### Computed volume per atom and formation energy of crystals of three elements

For 12 crystals of three elements, volume per atom and formation energy were calculated with PET-OMAD-S in UPET 0.3.1. The table sums up what came out.

| crystal | volume per atom (Å³) | formation energy (eV/atom) |
|---|---|---|
| Ca2AsI (R-3m) | 29.78 | −1.489 |
| Al4As3P (Pmm2) | 22.24 | −0.463 |
| CaMg14W (P-6m2) | 22.02 | 0.171 |
| Cu3Sn2Bi3 (P4mm) | 21.75 | 0.180 |
| GaHgSe2 (R-3m) | 21.24 | −0.290 |
| In2Cu3Sb (Amm2) | 18.09 | 0.143 |
| Al2AgPd (Heusler) | 14.88 | −0.456 |
| Si3SnC4 (R3m) | 11.67 | 0.112 |
| YGa3N4 (Pm-3m) | 11.05 | −0.381 |
| VSi3C4 (P3m1) | 10.58 | −0.134 |
| Nb2VN3 (P-62m) | 9.78 | −1.285 |
| Ti2CN (Cmmm) | 9.56 | −1.500 |

We could not find any clear link between formation energy and volume per atom in these results. Of all the crystals listed, Ca2AsI has the largest volume per atom (29.78 Å³) and Ti2CN the smallest (9.56 Å³). Look at Ca2AsI and Ti2CN: with formation energy at −1.489 eV/atom and −1.500 eV/atom they are close, yet the volume per atom is 29.78 Å³ for one and 9.56 Å³ for the other.